The table below lists minimum direct gap, ionisation energy and electron affinity for 6 films that contain magnesium, all calculated with HSE06@PBE in GPAW. For the structures, we relied on a prior relaxation with r2SCAN.

| crystal | crystal structure | film | minimum direct gap (eV) | ionisation energy (eV) | electron affinity (eV) |
|---|---|---|---|---|---|
| MgS(10-10) | P6_3mc | 10.4 Å | 1.5 | 5.02 | 3.542 |
| MgTe(10-10) | P6_422 | 14.2 Å | 2.5 | 6.14 | 3.721 |
| MgPbSe2(11-20) | R-3m | 8.1 Å | 2.5 | 5.55 | 3.170 |
| MgCd2S3(100) | Pmn2_1 | 6.1 Å | 3.1 | 6.71 | 3.556 |
| MgSe(110) | zinc blende | 8.4 Å | 3.7 | 6.87 | 3.147 |
| MgTaNbO6(100) | P-42_1m | 7.1 Å | 4.9 | 9.11 | 4.283 |

Looking at the minimum direct gap, MgTaNbO6(100) sits at the top with 4.9 eV, while MgS(10-10) is at the bottom with 1.5 eV. If you compare crystals two at a time, the one with the larger minimum direct gap mostly also has the higher ionisation energy.